### Calculated volume per atom and formation energy of crystals that contain gold

The table below lists volume per atom and formation energy for 15 crystals that contain gold. All values were calculated with PBEsol in VASP 6.6.1.

```
crystal,structure,volume per atom (Å³),formation energy (eV/atom)
InAgAuSn,Pmm2,22.053,-0.116
Zr2InCuAu,Cmmm,18.798,-0.419
Zn2AuIrGe2,R3m,17.608,-0.126
In5AgAu4,Pm,21.007,-0.137
InAuSn,Amm2,23.992,-0.213
Ag2AuPb2,Cmce,22.209,0.061
ScAlAu2,Heusler,17.224,-0.743
InAg9AuSn,P4mm,17.524,-0.043
SrAu4P2,R-3m,19.245,-0.296
GaCd2AuO4,Aem2,14.912,-0.946
V6FeAu,Pm-3,13.002,-0.136
Ni4Au5Sn3,P3m1,15.978,-0.027
AuSi4,Ccce,15.977,0.172
In3Ag6Au5,P3m1,17.992,0.015
In2Ag7Au5Sn2,I-42m,18.031,-0.088
```

Across these crystals, the volume per atom gives little guide to the formation energy. With almost equal volumes per atom of 17.224 Å³ and 17.524 Å³, ScAlAu2 and InAg9AuSn still differ clearly in formation energy: -0.743 eV/atom against -0.043 eV/atom.